## Results for crystals of space group C2 that contain oxygen: bulk modulus and longitudinal speed of sound

Listed below are 15 crystals of space group C2 that contain oxygen together with their bulk modulus and longitudinal speed of sound. These values were obtained from MACE-MPA-0 calculations in MACE.

```
crystal        bulk modulus (GPa)  longitudinal speed of sound (km/s)
Zr2GeO6                     17.58                               3.103
Al3AsP2O12                  24.22                               4.904
SrCdAg4O4                   32.88                               2.682
Si2GeO6                     41.51                               5.508
Lu2Y2S5O                    75.15                               4.616
MgZn3Si4O12                 79.50                               6.285
SnC3O8                      79.67                               6.173
Na4TiSnO6                   83.36                               6.146
FeCuP2O7                    89.28                               5.788
MgZn3Cd2O6                 107.50                               5.230
Mg3ZnGe4O12                115.47                               6.603
Na2AlGaSi4O12              117.53                               7.820
GeC2O6                     117.91                               7.622
ScInGe2O7                  134.21                               6.485
LuYSc2Ta4O16               159.17                               5.548
```

The data indicate that bulk modulus and longitudinal speed of sound tend to increase together. A higher bulk modulus is mostly accompanied by a higher longitudinal speed of sound. This does not hold for MgZn3Cd2O6 and MgZn3Si4O12. The bulk modulus is 107.50 GPa for MgZn3Cd2O6 and 79.50 GPa for MgZn3Si4O12, whereas the longitudinal speed of sound is 5.230 km/s for MgZn3Cd2O6 and 6.285 km/s for MgZn3Si4O12, so that the longitudinal speed of sound of MgZn3Cd2O6 is lower. The comparison of LuYSc2Ta4O16 with Mg3ZnGe4O12 also runs counter to the tendency, since LuYSc2Ta4O16 has a higher bulk modulus than Mg3ZnGe4O12, 159.17 GPa against 115.47 GPa, but its longitudinal speed of sound of 5.548 km/s is lower than the 6.603 km/s found for Mg3ZnGe4O12. The bulk modulus ranges from 17.58 GPa for Zr2GeO6 to 159.17 GPa for LuYSc2Ta4O16.